### On the maximum shift of a host atom, outward shift of the neighbours and defect formation energy of lithium vacancies

Set out below are the maximum shift of a host atom, outward shift of the neighbours and defect formation energy of 10 lithium vacancies. Every value was calculated with MACE, using MACE-MPA-0.

| crystal | crystal structure | defect | max. shift of a host atom (Å) | mean outward shift of neighbours (Å) | defect formation energy (eV) |
|---|---|---|---|---|---|
| Li6SbAs | R-3m | Li vacancy (next to 1 As, 4 Li and 3 Sb), cell of 31 atoms | 0.79 | -0.32 | 0.617 |
| LiIn2Pt | Heusler | Li vacancy, cell of 31 atoms | 0.09 | -0.09 | 0.279 |
| Li16Nb2N8O | R-3 | Li vacancy (next to 6 Li, 3 N and 1 O), cell of 26 atoms | 0.27 | -0.08 | 1.551 |
| Li2SnN2 | P-3m1 | Li vacancy, cell of 44 atoms | 0.27 | -0.07 | 1.157 |
| Li5AlAgSn | R3m | Li vacancy (next to 3 Ag, 3 Al, 7 Li and 1 Sn), cell of 31 atoms | 0.30 | -0.07 | 1.136 |
| LiGaSiO4 | C2/m | Li vacancy, cell of 27 atoms | 0.09 | 0.05 | 4.075 |
| LiC | Immm | Li vacancy, cell of 31 atoms | 0.21 | 0.07 | 2.159 |
| LiTaO3 | R3c | Li vacancy, cell of 39 atoms | 0.12 | 0.09 | 3.505 |
| LiAlO2 | P4_12_12 | Li vacancy, cell of 31 atoms | 0.17 | 0.13 | 3.917 |
| LiHO | – | Li vacancy, sheet, cell of 23 atoms | 0.71 | 0.14 | 4.193 |

No evident connection between the maximum shift of a host atom and the defect formation energy emerges from these values. The defects are neutral, and their energies refer to atoms exchanged with the pure elements.